Calculated effective hole mass and minimum direct gap for crystals that contain indium

We calculated the effective hole mass and minimum direct gap of 12 crystals that contain indium with TASK, using GPAW. The results are collected in the table. We did not relax the structures again. They had been relaxed earlier with PBEsol. Unlike the other columns, the mean atomic mass followed directly from the formula.

| crystal | structure | mean atomic mass (u) | hole mass (mₑ) | minimum direct gap (eV) |
|---|---|---|---|---|
| InAlSb2 | P3m1 | 96.3 | 0.19 | 1.34 |
| InAs | zinc blende | 94.9 | 0.10 | 0.68 |
| In3CuP2Te2 | P-4m2 | 90.6 | 0.23 | 0.77 |
| NaInSe2 | R-3m | 73.9 | 0.65 | 2.51 |
| InP | zinc blende | 72.9 | 0.22 | 1.85 |
| GaIn2P3 | I-4m2 | 65.4 | 0.23 | 1.99 |
| InN | wurtzite | 64.4 | 0.21 | 0.50 |
| KInS2 | R-3m | 54.5 | 0.76 | 3.57 |
| AlInP2 | P3m1 | 50.9 | 0.38 | 2.72 |
| AlGaInP3 | P3m1 | 50.7 | 0.31 | 2.18 |
| NaInS2 | R-3m | 50.5 | 0.81 | 3.33 |
| Ga2InN3 | I-4m2 | 49.4 | 0.33 | 1.60 |

Crystals with a larger minimum direct gap mostly had a larger effective hole mass as well, though not in every case. GaIn2P3 and Ga2InN3 went against the tendency. The minimum direct gap was larger for GaIn2P3 (1.99 eV) than for Ga2InN3 (1.60 eV), while the effective hole mass of GaIn2P3 (0.23 mₑ) was smaller than that of Ga2InN3 (0.33 mₑ). The effective hole mass was largest for NaInS2 (0.81 mₑ) and smallest for InAs (0.10 mₑ).